# Calculated density of states near the Fermi level and work function for films that contain zirconium

This data set lists the density of states near the Fermi level and work function of 8 films that contain zirconium, all calculated with PBE in GPAW 26.7.0. Structural relaxation was done beforehand with PBEsol, and the values here were calculated on those structures.

| crystal | crystal structure | film | DOS within 0.2 eV of the Fermi level (states/eV per atom) | work function (eV) |
|---|---|---|---|---|
| ZrSi(110) | NiAs type | 9.6 Å | 0.4 | 4.3 |
| ZrTiSi2Ge2(100) | C2 | 6.6 Å | 0.6 | 4.1 |
| Zr3Ta(10-10) | – | 11 Å, Ta at the surface | 1.5 | 4.1 |
| ZrPtGe2(010) | – | 7 Å, Zr at the surface | 0.8 | 4.0 |
| ZrTa2N3(10-10) | – | 8 Å, Zr at the surface | 0.4 | 3.4 |
| LuZrHf2(11-20) | P-6m2 | 9.7 Å | 1.1 | 3.1 |
| Zr2Ti11(0001) | – | 12 Å, Zr at the surface | 0.9 | 2.9 |
| ZrTiNbN3(010) | Imm2 | 8.8 Å | 0.5 | 2.7 |

In this table, the density of states near the Fermi level and the work function show no clear relation to each other.